**Crystals that contain barium: calculated maximum zone-centre phonon frequency without LO shift, mean nearest-neighbour distance and minimum optical phonon frequency**

The table lists the maximum zone-centre phonon frequency without LO shift, mean nearest-neighbour distance and minimum optical phonon frequency of 10 crystals that contain barium, calculated with PET-OMat-S in UPET 0.3.1.

```
crystal,structure,"max. phonon at Γ, no LO shift (cm⁻¹)",mean nearest-neighbour distance (Å),min. optical phonon at Γ (cm⁻¹)
Ba3Te2Se,P-6m2,136,3.4669,38.7
Ba3SeS2,P-3m1,223,3.2547,58.9
Ba3Hg3As2P,P-6,157,3.1569,-75.7
BaSrIn4Bi4,P-3m1,156,3.0623,18.3
Ba2LaAg3O7,Pmmm,616,2.2370,-108.3
Ba2WPbO6,I4/m,757,2.1777,-58.8
Ba2NbFeO6,Pmm2,662,2.1634,-94.5
Ba2FeMoO6,Fm-3m,703,2.1601,111.6
Ba2NiMoO6,Fm-3m,733,2.1502,118.7
BaMn2PbO6,P-6m2,643,2.1133,-63.9
```

For these crystals, the minimum optical phonon frequency and the maximum zone-centre phonon frequency without LO shift appear unrelated. The minimum optical phonon frequency ranges from -108.3 cm⁻¹ for Ba2LaAg3O7 to 118.7 cm⁻¹ for Ba2NiMoO6. A negative frequency in this table stands for an imaginary phonon mode, which shows that the structure as listed is not stable.